## Band gaps of crystals that contain magnesium

The values below are calculated, not measured. They give the band gaps of 13 crystals that contain magnesium, from r2SCAN runs in the unnamed code. The crystal structures were relaxed beforehand with PBE. Note one point about the mean atomic mass. It is taken from the formula, not calculated.

```
crystal               mean atomic mass (u)  band gap (eV)
LaMg (CsCl type)                        82           0.00
Mg2Sn2As3 (R3m)                         73           0.00
Li2MgZnAg4 (R-3m)                       67           0.00
Mg2Zn3SnSe3S3 (P31m)                    58           1.15
Mg6InAg (P4/mmm)                        46           0.00
MgZn4SnO6 (P3m1)                        42           0.20
MgZnSnO4 (Pmc2_1)                       39           2.19
MgCu2SiS4 (P-3m1)                       38           0.00
Mg3Cd2O5 (Immm)                         38           1.85
Mg2SnO4 (Pbam)                          33           3.39
MgZnO2 (Pmn2_1)                         30           2.29
MgZnSi2N4 (P2_1)                        25           4.01
MgTiO3 (R-3)                            24           4.00
```

The table shows a trend. When the mean atomic mass is higher, the band gap is mostly smaller. Compare Mg2Zn3SnSe3S3 and MgCu2SiS4: mean atomic mass 58 u and 38 u, band gap 1.15 eV and 0.00 eV. Here the crystal with the higher mean atomic mass has the larger band gap, against the trend. The mean band gap is 2.32 eV for the 6 crystals that contain oxygen, and 0.74 eV for the rest.

Not every crystal here may be possible to make. Calculations of this kind cannot tell, and some are known only on paper.